## Crystals of space group Pnma: band gap, density and volume per atom

Listed below are 11 crystals of space group Pnma together with their band gap, density and volume per atom. The values come from rVV10 calculations performed in the unnamed code. The mean atomic mass column follows from the formula of each crystal and is included for reference.

| crystal | band gap (eV) | mean atomic mass (u) | density (g/cm³) | volume per atom (Å³) |
|---|---|---|---|---|
| WS2 | 0.00 | 82.65 | 7.2 | 19.076 |
| WTe2 | 0.00 | 146.35 | 9.0 | 27.056 |
| WSe2 | 0.00 | 113.93 | 8.6 | 22.035 |
| Ga2Se3 | 0.71 | 75.27 | 4.7 | 26.706 |
| MoTeSe | 0.74 | 100.84 | 6.9 | 24.283 |
| MoSeS | 0.82 | 68.99 | 5.7 | 20.076 |
| GeS | 1.33 | 52.34 | 3.9 | 22.212 |
| Se2C | 1.70 | 56.65 | 3.3 | 28.124 |
| SeC2S2N2 | 1.82 | 27.88 | 2.4 | 19.140 |
| CS2 | 2.57 | 25.38 | 1.7 | 24.990 |
| H4CSN2 | 3.13 | 9.51 | 1.5 | 10.548 |

A larger band gap usually goes with a lower density in this table. MoTeSe and Ga2Se3 run counter to this tendency. MoTeSe has the larger band gap of the two, 0.74 eV against 0.71 eV, but a higher density, 6.9 g/cm³ against 4.7 g/cm³. For the 4 entries that contain carbon, the band gap averages 2.30 eV. The corresponding mean for the other entries is 0.51 eV.